### Calculated lattice parameter a, transverse speed of sound and density for crystals with the rock-salt structure

PBE+SOC calculations in the unnamed plane-wave code gave the lattice parameter a, transverse speed of sound and density listed here for 6 crystals with the rock-salt structure.

<table>
<tr><th>crystal</th><th>a (Å)</th><th>transverse speed of sound (km/s)</th><th>density (g/cm³)</th></tr>
<tr><td>HfN</td><td>4.546</td><td>3.4</td><td>13.61</td></tr>
<tr><td>HfC</td><td>4.647</td><td>3.8</td><td>12.61</td></tr>
<tr><td>NbN</td><td>4.422</td><td>3.8</td><td>8.22</td></tr>
<tr><td>NbC</td><td>4.485</td><td>5.1</td><td>7.73</td></tr>
<tr><td>TiC</td><td>4.333</td><td>6.0</td><td>4.89</td></tr>
<tr><td>ScN</td><td>4.511</td><td>6.0</td><td>4.27</td></tr>
</table>

In most cases, a crystal with a higher transverse speed of sound has a lower density.